Density and volume per atom in crystals of space group P4/mmm that contain tellurium, computed values

We ran PBEsol calculations in the unnamed plane-wave code for 19 crystals of space group P4/mmm that contain tellurium. The table shows the resulting density and volume per atom. The column with mean atomic mass is not a result of the calculations. It follows directly from the formula.

| crystal | mean atomic mass (u) | density (g/cm³) | volume per atom (Å³) |
|---|---|---|---|
| Hg3SnTe2S2 | 130.0 | 8.7 | 24.801 |
| CrCuTe2 | 92.7 | 7.4 | 20.783 |
| SnPb3Te2S2 | 132.5 | 7.5 | 29.440 |
| In2TeSe | 109.1 | 6.7 | 26.975 |
| LiInTe2 | 94.2 | 6.0 | 26.237 |
| Pb2TeSe | 155.2 | 8.3 | 30.979 |
| HgPbTeS | 141.9 | 8.8 | 26.874 |
| CdPbTe2 | 143.7 | 7.9 | 30.230 |
| MnCuTe2 | 93.4 | 7.5 | 20.727 |
| CuGeTe2 | 97.8 | 7.3 | 22.381 |
| SnPbTeSe | 133.1 | 7.4 | 29.915 |
| PtPbTeSe | 152.2 | 10.6 | 23.936 |
| Sr2MgTeO6 | 42.3 | 5.5 | 12.677 |
| CdPtTeSe | 128.5 | 9.9 | 21.553 |
| GeSnTe2 | 111.6 | 6.5 | 28.535 |
| Mg2TeSe | 63.8 | 4.6 | 23.124 |
| TeSe | 103.3 | 6.5 | 26.403 |
| WTeO6 | 50.9 | 6.2 | 13.616 |
| BaSrTe2 | 120.0 | 5.1 | 39.124 |

PtPbTeSe has the highest density in the table, with 10.6 g/cm³. Mg2TeSe has the lowest density, with 4.6 g/cm³. Compare the density and mean atomic mass columns. Mostly, where the density is higher, the mean atomic mass is higher too. Not all crystals follow it. CrCuTe2 has a higher density than BaSrTe2, 7.4 g/cm³ versus 5.1 g/cm³. Its mean atomic mass, however, is lower: 92.7 u versus 120.0 u. BaSrTe2 has the heavier atoms, but it is the less dense crystal. The reason is the space per atom. It is 39.124 Å³ for BaSrTe2 and 20.783 Å³ for CrCuTe2. Density is mean atomic mass over volume per atom.